## Formation energy and volume per atom of crystals that contain oxygen

This page collects the calculated formation energy and volume per atom of 14 crystals that contain oxygen, obtained with PBE+U in VASP.

| crystal | formation energy (eV/atom) | volume per atom (Å³) |
|---|---|---|
| La3SmCr4O12 (Pm) | -3.19 | 12.15 |
| VInNi2O6 (R3) | -1.77 | 10.87 |
| VZn4BiO8 (C2/m) | -1.79 | 12.23 |
| Ba3Mn10O17 (R-3m) | -2.22 | 13.19 |
| Zn4FeO5 (P1) | -1.70 | 12.60 |
| Mg3FeRhO6 (C2/c) | -2.10 | 11.28 |
| MnTe2O6 (P2_1/c) | -1.62 | 15.45 |
| Cr2PtO5 (Cmcm) | -1.71 | 12.03 |
| Cr6WO12 (R-3) | -1.91 | 14.81 |
| KV2O5 (Pmmn) | -2.43 | 15.46 |
| Rb2VSi3O9 (P6_3/m) | -2.92 | 14.11 |
| Pr2NiO4 (P4_2/ncm) | -2.98 | 13.64 |
| Tl4CoO3 (C2/c) | -0.87 | 24.30 |
| Sr2MnSi2O7 (P-42_1m) | -3.21 | 14.75 |

In this table, volume per atom and formation energy show no clear relation. With 14.81 Å³ and 14.75 Å³, Cr6WO12 and Sr2MnSi2O7 are close in volume per atom, while their formation energy is clearly apart (-1.91 eV/atom and -3.21 eV/atom).